We calculated the lattice parameter b and mean nearest-neighbour distance of 7 crystals of space group Fdd2 that contain silicon. The method was r2SCAN. The program was VASP. The results are collected in the table below.

| crystal | b (Å) | mean nearest-neighbour distance (Å) |
|---|---|---|
| VSiGe | 8.49 | 2.50 |
| TiSiGe | 8.64 | 2.58 |
| TaSiGe | 8.67 | 2.56 |
| MoSiGe | 8.78 | 2.57 |
| HfSiGe | 8.96 | 2.66 |
| WSiGe | 9.06 | 2.63 |
| PdPtSi4 | 12.01 | 2.39 |

Which crystal has the largest mean nearest-neighbour distance? The answer is HfSiGe, with 2.66 Å. The smallest mean nearest-neighbour distance is found for PdPtSi4, with 2.39 Å. We looked for a connection between the lattice parameter b and the mean nearest-neighbour distance. In this table, none is clearly visible.